Calculated values of the surface energy and mean nearest-neighbour distance are reported for 13 films with (110) faces that contain lead. UPET was used throughout, with PET-OMAD-S as the method.

```
crystal        crystal structure    film  surface energy (J/m²)  mean nearest-neighbour distance (Å)
SnPbTe2(110)              P4/mmm   9.7 Å                   0.25                               3.0957
Pb2SeS(110)                 P4mm   9.2 Å                   0.28                               2.8434
Pb3SeS2(110)              I4/mmm   9.0 Å                   0.29                               2.8913
NaInPtPb(110)              F-43m   7.3 Å                   0.34                               2.9045
Pb3TeSe2(110)               P2/m   7.6 Å                   0.42                               2.8691
Pb7SeS6(110)                C2/m   8.3 Å                   0.42                               2.7114
Pb5Se3S2(110)               C2/m   4.1 Å                   0.46                               2.7011
NaAuPb(110)                 Fmmm   4.9 Å                   0.49                               2.8066
YPbPS(110)                P4/mmm   8.6 Å                   0.51                               2.7999
PtRhPb4(110)                Cmme  10.1 Å                   0.58                               2.7682
GePb(110)            zinc blende  18.2 Å                   0.59                               2.7446
PbSe(110)              rock salt   6.6 Å                   0.61                               2.9894
Sc2ZnPb(110)              P4/mmm   7.4 Å                   0.93                               2.9043
```

No clear relation between the surface energy and the mean nearest-neighbour distance is apparent in this table.